Calculated density and Fermi velocity for 17 crystals of space group R3m (PBE, VASP).

| crystal | density (g/cm³) | mean Fermi velocity (×10⁵ m/s) |
|---|---|---|
| GaCuAg | 8.56 | 10.32 |
| InAuTeSe | 6.66 | 4.27 |
| HgSnBi2 | 7.63 | 5.16 |
| GaAuAsP | 6.86 | 6.12 |
| AlCoNi2 | 7.25 | 2.15 |
| TaWSiC | 12.28 | 4.14 |
| ZrNbSiGe | 6.30 | 3.54 |
| ZrWBC | 10.25 | 4.51 |
| TaGe2B | 8.58 | 5.16 |
| CdRuSbP | 6.47 | 6.29 |
| ZnSiSbAs | 4.68 | 4.32 |
| FeNi2Pt | 12.09 | 2.81 |
| Ga2SbN | 5.71 | 5.21 |
| LiSnTeSe | 5.46 | 6.05 |
| AlCoAg | 7.40 | 3.28 |
| BaHfBiP | 7.96 | 4.95 |
| HfTiCN | 9.48 | 6.40 |

The density does not follow the Fermi velocity in any obvious way across these crystals. Averaged over the 3 crystals that contain carbon, the density is 10.67 g/cm³. The remaining crystals average 7.26 g/cm³.